Listed here are minimum direct gap and volume per atom for 18 crystals that contain zirconium. They were obtained from calculations with GPAW 26.7.0 at the PBE level.

```
crystal     structure  minimum direct gap (eV)  volume per atom (Å³)
Zr2HfTiS8       P-4m2                    0.364                  20.1
Zr2HfTiS8       P-42m                    0.662                  20.2
Zr3Si3N8         R-3m                    1.563                  11.1
ZrGe3O8          Cmmm                    1.590                  10.6
Zr2HfSiO8       P-4m2                    1.658                  10.9
Zr2TiO6          Immm                    1.792                  10.5
Sr3ZrTi2O9     P4/mmm                    2.092                  13.0
PbZrO3         I4/mcm                    2.286                  14.3
ZrHf2TiO8       P-4m2                    2.315                  11.1
ZrTiPb2O6       Fm-3m                    2.485                  13.5
NaZr2BiO6        P4mm                    2.897                  14.6
ZrHf2TiO8          P2                    3.001                  13.7
ZrSiN2O            Cc                    3.331                  15.7
KLaZr2O6         Pmma                    3.461                  14.1
SrZrO3           P4mm                    3.702                  14.5
Sr2ZrGeO6        C2/m                    3.888                  12.7
CaZrO3           P4mm                    3.969                  14.4
ZrHf3O8          Amm2                    4.467                  11.4
```

No clear dependence of the volume per atom on the minimum direct gap can be read from the table. The largest volume per atom in the table belongs to Zr2HfTiS8 (P-42m) (20.2 Å³), the smallest to Zr2TiO6 (10.5 Å³). Averaged over the 15 crystals that contain oxygen, the volume per atom is 13.0 Å³, against 17.1 Å³ for the remaining crystals.